# Crystals with the bcc structure, calculated density and lattice parameter a

For 11 crystals with the bcc structure, density and lattice parameter a were calculated with MACE-MPA-0 using MACE. The results are listed below.

```
crystal,density (g/cm³),a (Å)
Pt,20.15,3.1797
Hf,13.09,3.5643
Ru,11.61,3.0694
Tc,11.11,3.0814
Bi,11.06,3.9741
Pb,10.93,3.9785
Ni,8.93,2.7943
Sn,7.21,3.7958
La,5.98,4.2578
Na,1.04,4.1838
K,0.87,5.3089
```

Lattice parameter a and density tend to move in opposite directions: where lattice parameter a is larger, density is usually lower. Compare Hf and Ni: Hf has the larger lattice parameter a (3.5643 Å, 2.7943 Å), yet its density of 13.09 g/cm³ is higher than that of Ni, 8.93 g/cm³. Values of lattice parameter a range from 2.7943 Å for Ni to 5.3089 Å for K.